# Crystals of space group C222 that contain oxygen: lattice parameter a, minimum optical phonon frequency, lattice parameter b and maximum zone-centre phonon frequency without LO shift

The lattice parameter a, minimum optical phonon frequency, lattice parameter b and maximum zone-centre phonon frequency without LO shift in the following table were computed in UPET with PET-OMat-S, for 9 crystals of space group C222 that contain oxygen.

| crystal | a (Å) | min. optical phonon at Γ (cm⁻¹) | b (Å) | max. phonon at Γ, no LO shift (cm⁻¹) |
|---|---|---|---|---|
| HfV3O8 | 5.43 | −772.4 | 9.8209 | 767.10 |
| TiGe2O6 | 5.44 | −68.8 | 9.8365 | 978.00 |
| HfTi2MoO8 | 5.53 | −97.4 | 10.0134 | 776.45 |
| ZrHfV2O8 | 5.52 | −776.5 | 10.1714 | 807.25 |
| HfV2O6 | 5.67 | 67.9 | 10.3208 | 954.59 |
| ZrGe2O6 | 5.48 | −91.9 | 10.3311 | 959.84 |
| ScNb2GaO8 | 5.50 | −90.8 | 10.5311 | 881.77 |
| Zr3HfO8 | 5.69 | 118.7 | 10.7210 | 772.17 |
| HfNb2O6 | 5.98 | 64.9 | 10.8078 | 894.54 |

As a rule, a larger lattice parameter b goes with a larger lattice parameter a in this table, with some exceptions. Compare ZrGe2O6 and HfTi2MoO8: the lattice parameter b is larger for ZrGe2O6 (10.3311 Å, against 10.0134 Å), but the lattice parameter a is smaller (5.48 Å, against 5.53 Å).

In the phonon table, a negative frequency stands for an imaginary one. It means the structure is not stable in this form. Whether every one of these crystals can be made is not something these calculations can tell us, and a few exist only on paper.